This memo covers 6 crystals of space group R3m that contain iridium. For each one the table gives density and lattice parameter a, as calculated with PBEsol in GPAW 26.7.0.

```json
[
  {"crystal": "LaCe2Ir9", "density (g/cm³)": 16.83, "a (Å)": 5.28},
  {"crystal": "La2CeIr9", "density (g/cm³)": 16.63, "a (Å)": 5.32},
  {"crystal": "In2Cd4AgIr", "density (g/cm³)": 10.70, "a (Å)": 4.76},
  {"crystal": "Zn2AuIrGe2", "density (g/cm³)": 10.46, "a (Å)": 4.19},
  {"crystal": "Ga2Cd4AgIr", "density (g/cm³)": 9.56, "a (Å)": 4.33},
  {"crystal": "Al2Cd4AgIr", "density (g/cm³)": 8.72, "a (Å)": 4.37}
]
```

Sorting by density mostly sorts by lattice parameter a as well: crystals with a higher density generally show a larger lattice parameter a. Zn2AuIrGe2 goes against this: its density is higher than that of Al2Cd4AgIr (10.46 g/cm³ against 8.72 g/cm³), yet its lattice parameter a is smaller (4.19 Å against 4.37 Å). La2CeIr9 comes out on top for lattice parameter a with 5.32 Å, while Zn2AuIrGe2 sits at the bottom with 4.19 Å.

As usual with this kind of calculation, it is not clear that every crystal here can be made. Some exist only on paper.